### Table of density and volume per atom for crystals of space group R-3

Below are the density and volume per atom of 12 crystals of space group R-3. They were calculated, not measured. The method was PET-OMAD-S+D3(BJ), and the program was UPET. The column of mean atomic mass was not calculated. It is derived from each formula.

| crystal | density (g/cm³) | mean atomic mass (u) | volume per atom (Å³) |
|---|---|---|---|
| MgSiO3 | 3.838 | 20.08 | 8.69 |
| CaTiO3 | 3.877 | 27.19 | 11.64 |
| MgTiO3 | 3.999 | 24.03 | 9.98 |
| Li8HfO6 | 4.357 | 22.00 | 8.39 |
| In2S3 | 4.916 | 65.16 | 22.01 |
| TiZnO3 | 5.334 | 32.25 | 10.04 |
| MgSnO3 | 5.704 | 38.20 | 11.12 |
| TeSeO6 | 5.923 | 37.82 | 10.60 |
| CdTiO3 | 6.016 | 41.65 | 11.50 |
| Li2NbBiO6 | 6.244 | 41.18 | 10.95 |
| Sr2TaBiO6 | 7.654 | 66.12 | 14.34 |
| Ba2TaBiO6 | 8.280 | 76.06 | 15.25 |

Where the volume per atom is larger, the mean atomic mass is mostly higher too. CaTiO3 and Li2NbBiO6 go against this tendency. CaTiO3 has the larger volume per atom, 11.64 Å³ against 10.95 Å³. Yet its mean atomic mass is lower, 27.19 u against 41.18 u. Sorted by volume per atom, the table starts with Li8HfO6 at 8.39 Å³. It ends with In2S3 at 22.01 Å³.